# Exercise: lattice parameter a and density of crystals of space group P4/mbm

This exercise uses calculated data for 7 crystals of space group P4/mbm. The table gives lattice parameter a and density, obtained with rigid-ion Morse in LAMMPS. The mean atomic masses require no calculation. They are taken from the formulas.

<table>
<tr><th>crystal</th><th>mean atomic mass (u)</th><th>a (Å)</th><th>density (g/cm³)</th></tr>
<tr><td>ScAlO3</td><td>23.99</td><td>5.32</td><td>4.042</td></tr>
<tr><td>SrTiO3</td><td>36.70</td><td>5.55</td><td>5.048</td></tr>
<tr><td>Sr2TiSnO6</td><td>43.78</td><td>5.65</td><td>5.714</td></tr>
<tr><td>Sr2ZrTiO6</td><td>41.03</td><td>5.72</td><td>5.197</td></tr>
<tr><td>SrSnO3</td><td>50.87</td><td>5.73</td><td>6.310</td></tr>
<tr><td>Sr2ZrSnO6</td><td>48.12</td><td>5.78</td><td>5.808</td></tr>
<tr><td>SrZrO3</td><td>45.37</td><td>5.82</td><td>5.335</td></tr>
</table>

The mean atomic mass and the density go roughly hand in hand here. A higher mean atomic mass generally comes with a higher density. An example against the trend is SrZrO3 compared with Sr2TiSnO6. With 45.37 u against 43.78 u, SrZrO3 has the higher mean atomic mass. Its density, however, is lower: 5.335 g/cm³ against 5.714 g/cm³.

Compare SrZrO3 with Sr2TiSnO6. The atoms of SrZrO3 are heavier, yet SrZrO3 is the less dense crystal. Its volume per atom is 14.12 Å³, while that of Sr2TiSnO6 is 12.72 Å³. Since density is mass over volume per atom, the larger volume explains the result. Of the crystals in the table, 3 contain tin. Their average density is 5.944 g/cm³. For the remaining crystals the average is 4.905 g/cm³. For SrSnO3 the density is 6.310 g/cm³, the highest value in the table. For ScAlO3 it is 4.042 g/cm³, the lowest value.